## Computed volume per atom, density and band gap of crystals of space group Cm that contain oxygen

PBEsol calculations in VASP 6.6.1 supplied the volume per atom, density and band gap of the 10 crystals of space group Cm that contain oxygen in the following table.

| crystal | volume per atom (Å³) | density (g/cm³) | band gap (eV) |
|---|---|---|---|
| ZrHf2TiO8 | 13.277 | 6.50 | 2.92 |
| PbH2O2 | 11.655 | 6.87 | 2.31 |
| TaVP2O10 | 12.261 | 4.39 | 1.64 |
| Li3AlGa2S5O | 14.992 | 3.36 | 1.59 |
| CrHO2 | 8.294 | 4.25 | 1.46 |
| MgCd2Hg3O6 | 16.105 | 8.14 | 0.00 |
| CdCo4O5 | 11.471 | 6.20 | 0.00 |
| Ti2FeRuO6 | 14.020 | 4.13 | 0.00 |
| MgCdHgO3 | 14.980 | 7.12 | 0.00 |
| RuWMoO8 | 13.174 | 5.83 | 0.00 |

Dividing the table by whether the crystals contain cadmium gives a mean band gap of 0.00 eV for the 3 that do and 1.42 eV for those that do not. Ordering the crystals by band gap does not bring the volume per atom into any recognisable order.